Calculations with RPBE in SIESTA were carried out for 6 crystals of space group P-43m, and the resulting band gap, bulk modulus and volume per atom are tabulated below.

| crystal | band gap (eV) | bulk modulus (GPa) | volume per atom (Å³) |
|---|---|---|---|
| Zr4Co4Sb3As | 1.05 | 134.1 | 18.8 |
| In4Sb3As | 0.00 | 36.1 | 36.2 |
| In4AsP3 | 0.21 | 52.9 | 28.3 |
| In4AsN3 | 0.00 | 81.9 | 20.0 |
| Hg4TeSe3 | 0.00 | 42.0 | 32.3 |
| Hg4Te3Se | 0.00 | 40.8 | 35.3 |

The volume per atom ranges from 18.8 Å³ for Zr4Co4Sb3As to 36.2 Å³ for In4Sb3As. Sorting by volume per atom gives the same sequence of crystals as sorting by bulk modulus, read backwards.